A comparison of density, volume per atom and minimum direct gap in crystals of two elements

The table below lists the density, volume per atom and minimum direct gap of 14 crystals of two elements, calculated with PBEsol+D3 in SIESTA 5.4.2. The column for mean atomic mass is derived from the chemical formulae rather than from the calculations.

```
crystal	structure	density (g/cm³)	volume per atom (Å³)	minimum direct gap (eV)	mean atomic mass (u)
Li2S	antifluorite	1.7	14.8	4.4	15
Li2Se	antifluorite	3.0	17.1	3.5	31
CO2	P4_12_12	3.3	7.4	6.5	15
RbCl	CsCl type	3.5	28.8	5.2	60
SnO2	P6_422	3.7	22.4	1.7	50
Al2O3	R-3	3.8	8.9	5.8	20
GaS	P6_3/mmc	4.1	20.9	1.6	51
ZnS	zinc blende	4.2	19.1	2.4	49
ZnF2	rutile	5.0	11.5	3.9	34
BaI2	Pnma	5.4	40.1	3.5	130
GaTe	P-6m2	5.5	29.7	0.4	99
ZnO2	Pa-3	5.7	9.5	2.4	32
Ga2O3	C2/m	5.9	10.5	2.1	37
Bi2Te3	R-3m	8.0	33.2	0.2	160
```

On the whole, a higher mean atomic mass is accompanied by a smaller minimum direct gap. An exception is RbCl. Its mean atomic mass (60 u) is higher than that of ZnO2 (32 u), yet its minimum direct gap, 5.2 eV, is larger than the 2.4 eV of ZnO2.